What follows are the calculated electron affinity, band gap and ionisation energy of 8 films that contain indium. The method was PBE, and the program was SIESTA. The geometries used here were relaxed in advance with PBEsol.

```
crystal        crystal structure                     film  electron affinity (eV)  band gap (eV)  ionisation energy (eV)
ScInN2(110)               P4/mmm                    9.1 Å                     3.5          0.178                    3.65
Ga2InN3(110)                   –  10 Å, In at the surface                     4.3          0.285                    4.54
InCu3O2(0001)               R-3m                    6.5 Å                     3.8          0.946                    4.72
GaInN2(010)               Pmc2_1                    5.8 Å                     4.0          1.048                    5.01
InN(10-10)              wurtzite                    6.1 Å                     4.3          0.787                    5.07
Ga3InAs4(010)                 Cm                    8.2 Å                     3.6          1.494                    5.08
In2AsP(11-20)               P3m1                    8.4 Å                     3.7          1.469                    5.17
GaInO3(0001)                 R-3                    9.4 Å                     4.4          1.986                    6.35
```

- Of all the crystals here, GaInO3(0001) has the largest band gap, at 1.986 eV. ScInN2(110) has the smallest, at 0.178 eV.
- Look down the table, and a pattern appears. A larger band gap generally goes with a higher ionisation energy.
- The tendency does not hold for InCu3O2(0001) and InN(10-10). Of the two, InCu3O2(0001) has the larger band gap, at 0.946 eV compared with 0.787 eV. But its ionisation energy of 4.72 eV is lower than the 5.07 eV of InN(10-10).